## Point defects in crystals that contain sulfur: calculated distance to the site's neighbours and change in volume per atom

In this example we computed the distance to the site's neighbours and change in volume per atom of 12 point defects in crystals that contain sulfur. Every calculation used PBE and was run in GPAW 26.7.0.

| crystal | crystal structure | defect | mean distance to neighbours (Å) | change in volume (%) |
|---|---|---|---|---|
| Na5AuSO2 | P4/mmm | Zn-doped, cell of 36 atoms | 1.84 | -0.044 |
| Ge2TeS | Pm | Al-doped, cell of 32 atoms | 2.32 | -1.395 |
| Cd2HgS3 | P3m1 | Ga-doped, cell of 24 atoms | 2.38 | -0.753 |
| MgZn2CdS4 | R3m | Ga-doped, cell of 32 atoms | 2.48 | 1.461 |
| Zn5SeS4 | R3m | Ga-doped, cell of 30 atoms | 2.53 | 1.709 |
| CuInS2 | I-42d | Ag-doped, cell of 32 atoms | 2.53 | 1.722 |
| ZnCd3Se2S2 | Pm | In-doped, cell of 32 atoms | 2.66 | 1.146 |
| LiGaS2 | R3m | Pb-doped, cell of 28 atoms | 2.78 | 7.864 |
| WSBr | F-43m | 12.5% Te | 2.81 | 1.275 |
| InCuSeS | R3m | Sn-doped, cell of 28 atoms | 2.82 | 1.008 |
| Hf2Si2SeS | P4mm | Te-doped, cell of 24 atoms | 2.94 | 17.886 |
| KS | P-62m | 8.33% Br | 3.20 | 2.968 |

The change in volume per atom and the distance to the site's neighbours tended to move together. Crystals whose change in volume per atom was larger mostly had a distance to the site's neighbours that was larger. The trend did not hold for every pair. Ag-doped CuInS2 had the larger change in volume per atom (1.722 % against 1.008 %), yet its distance to the site's neighbours (2.53 Å) was smaller than that of Sn-doped InCuSeS (2.82 Å). Of all the crystals, Te-doped Hf2Si2SeS had the largest change in volume per atom (17.886 %), while Al-doped Ge2TeS had the smallest (-1.395 %).